**Crystals of space group P-3m1 compared by densities of states near the Fermi level**

None of the values in this table are measured. The densities of states near the Fermi level of these 10 crystals of space group P-3m1 come from WC calculations carried out in Quantum ESPRESSO. The crystal structures were relaxed beforehand with a different method, PBEsol. The mean atomic mass in the table is not a calculated result. It follows directly from the chemical formula.

```
crystal,DOS within 0.2 eV of the Fermi level (states/eV per atom),mean atomic mass (u)
LaAl2Ge2,0.37,67.63
In3Ni2,0.34,92.37
ZrMoN2,0.31,53.80
YAl2Ge2,0.31,57.63
CuAu2,0.28,152.50
ZrWN2,0.28,75.77
Co2PdSi6,0.25,43.64
Co2PtSi6,0.24,53.50
Co2NiSi6,0.23,38.34
CaAl2Ge2,0.12,47.86
```

If we sort the table by density of states near the Fermi level, LaAl2Ge2 comes out on top with 0.37 states/eV per atom and CaAl2Ge2 at the bottom with 0.12 states/eV per atom. On the whole, mean atomic mass and density of states near the Fermi level move in the same direction here. Crystals with a higher mean atomic mass mostly show a higher density of states near the Fermi level. CuAu2 and LaAl2Ge2 run against this: CuAu2 has the higher mean atomic mass (152.50 u against 67.63 u), yet its density of states near the Fermi level is lower (0.28 states/eV per atom against 0.37 states/eV per atom). The same thing happens for ZrWN2 and ZrMoN2. Although ZrWN2 has the higher mean atomic mass of the two (75.77 u compared with 53.80 u), its density of states near the Fermi level (0.28 states/eV per atom) is lower than that of ZrMoN2 (0.31 states/eV per atom). Going down a group in Co2NiSi6 0.23 states/eV per atom, Co2PdSi6 0.25 states/eV per atom, Co2PtSi6 0.24 states/eV per atom does not give a steady trend in the density of states near the Fermi level.